**Computed values for point defects in crystals that contain calcium: distance to the site's neighbours and change in volume per atom**

The following table contains the distance to the site's neighbours and change in volume per atom of 6 point defects in crystals that contain calcium. None of the values are measured. They were obtained from calculations with MACE-MPA-0 in MACE 0.3.16.

| crystal | crystal structure | defect | mean distance to neighbours (Å) | change in volume (%) |
|---|---|---|---|---|
| CaLa2S4 | I-42d | Y-doped, cell of 28 atoms | 2.941 | -0.900 |
| Ca2AuN | Cmcm | O-doped, cell of 32 atoms | 2.455 | -0.484 |
| SrCa5 | C2/m | Ba-doped, cell of 36 atoms | 4.013 | 0.357 |
| CaAl2O4 | P2_1/m | Ti-doped, cell of 56 atoms | 1.972 | 1.202 |
| Ba2CaOsO6 | Fm-3m | 8.33% N | 1.726 | 1.447 |
| CaS | rock salt | 25% Bi | 2.987 | 13.695 |

The distance to the site's neighbours does not follow the change in volume per atom in any evident way here. In this set, CaS with 25% Bi stands at the top in change in volume per atom, with 13.695 %, and Y-doped CaLa2S4 at the bottom, with -0.900 %.